Calculated maximum atomic spin moment and density of states near the Fermi level for 12 crystals of space group I4/mmm. Method: WC. Code: FLEUR. Crystal structures: relaxed with PBEsol first. The values here were calculated on those. Mean atomic mass was taken from the chemical formula. No calculation involved.

```
crystal   max. spin moment of an atom (μB)  mean atomic mass (u)  DOS within 0.2 eV of the Fermi level (states/eV per atom)
Fe4Co                                  2.6                 56.46                                                        0.8
Pr2CuO4                                1.7                 58.48                                                        2.8
La2CoO4                                1.9                 57.25                                                        0.3
Fe2CoPd                                2.7                 69.26                                                        0.9
Co2NiCu                                1.7                 60.03                                                        1.2
Al3Fe2                                 0.1                 38.53                                                        0.9
Fe2Pd                                  2.7                 72.70                                                        0.8
MnAu2                                  3.8                149.63                                                        0.3
NdPd2Si2                               3.2                 82.65                                                        3.3
SrFe2Bi2                               2.4                123.45                                                        0.5
VCd3                                   2.5                 97.04                                                        0.8
Al2Co2Cu                               1.2                 47.08                                                        0.8
```

Maximum atomic spin moment runs from 0.1 μB for Al3Fe2 up to 3.8 μB for MnAu2. Where the mean atomic mass is higher, the maximum atomic spin moment is mostly larger as well. Compare SrFe2Bi2 and Fe2CoPd. SrFe2Bi2 has the higher mean atomic mass, 123.45 u against 69.26 u. But its maximum atomic spin moment is smaller, 2.4 μB against 2.7 μB. The 3 crystals that contain copper average 1.5 μB in maximum atomic spin moment. The others average 2.4 μB.